Below are the band gap and effective electron mass of 10 crystals that contain arsenic. All values were calculated with r2SCAN+D3(BJ)-ATM using the unnamed code. Relaxation of the structures had been done with PBE in advance.

| crystal | structure | band gap (eV) | electron mass (mₑ) |
|---|---|---|---|
| Ba3BAsO3 | P6_3/mmc | 1.84 | 0.9 |
| Al2Ga3AsP4 | R3m | 1.65 | 0.4 |
| Ca3BAsO3 | P6_3/mmc | 2.75 | 0.3 |
| Sr3BAsO3 | P6_3/mmc | 2.40 | 0.3 |
| Cs6InAs3 | P2_1/m | 0.90 | 0.3 |
| Cs7K5In2As6 | Pm | 0.76 | 0.2 |
| Cs9K3In2As6 | Pm | 0.73 | 0.2 |
| Cs3K9In2As6 | Pm | 0.54 | 0.2 |
| K6InAs3 | P2_1/m | 0.67 | 0.2 |
| Al2SbAs | P-4m2 | 1.06 | 0.2 |

The largest band gap in the table belongs to Ca3BAsO3 (2.75 eV), the smallest to Cs3K9In2As6 (0.54 eV). In most cases, the crystals whose effective electron mass is larger also have a larger band gap. Not every pair follows this. For Ba3BAsO3, the effective electron mass is larger than for Ca3BAsO3 (0.9 mₑ against 0.3 mₑ), but the band gap is smaller (1.84 eV against 2.75 eV). Another such case involves Al2Ga3AsP4 and Sr3BAsO3. Although the effective electron mass of Al2Ga3AsP4 (0.4 mₑ) is larger than that of Sr3BAsO3 (0.3 mₑ), the band gap of Al2Ga3AsP4 is smaller, at 1.65 eV compared with 2.40 eV. Averaged over the 3 crystals that contain boron, the band gap is 2.33 eV. For the rest it is 0.90 eV. Whether every crystal listed here can actually be made is not settled by these calculations. Some are known only on paper.